Point defects in crystals that contain nitrogen: maximum gap near the Fermi level and maximum atomic spin moment

Consider 6 point defects in crystals that contain nitrogen. For each of them, maximum gap near the Fermi level and maximum atomic spin moment were calculated with r2SCANh, using the unnamed code, and the results are collected in the table. The crystal structures used here had previously been relaxed with r2SCAN.

| crystal | crystal structure | defect | max. gap near the Fermi level (eV) | max. spin moment of an atom (μB) |
|---|---|---|---|---|
| Al3GaIn2N6 | P3m1 | Ge-doped, cell of 36 atoms | 0.76 | 0.2 |
| AlIn3N4 | P3m1 | N vacancy (site 3 of 4), cell of 31 atoms | 1.29 | 0.0 |
| CuPN2 | I-42d | Fe-doped, cell of 32 atoms | 1.36 | 3.6 |
| KMgScN2 | P-4m2 | Mg vacancy, cell of 39 atoms | 1.46 | 0.3 |
| ZnSiN2 | I-42d | Li-doped, cell of 32 atoms | 4.04 | 0.2 |
| NaCNO | R3m | N vacancy, cell of 51 atoms | 4.82 | 0.2 |

At the top of the range stands the N vacancy in NaCNO, with a maximum gap near the Fermi level of 4.82 eV. At the bottom stands Ge-doped Al3GaIn2N6, with 0.76 eV. Comparing maximum atomic spin moment with maximum gap near the Fermi level row by row, no consistent pattern appears.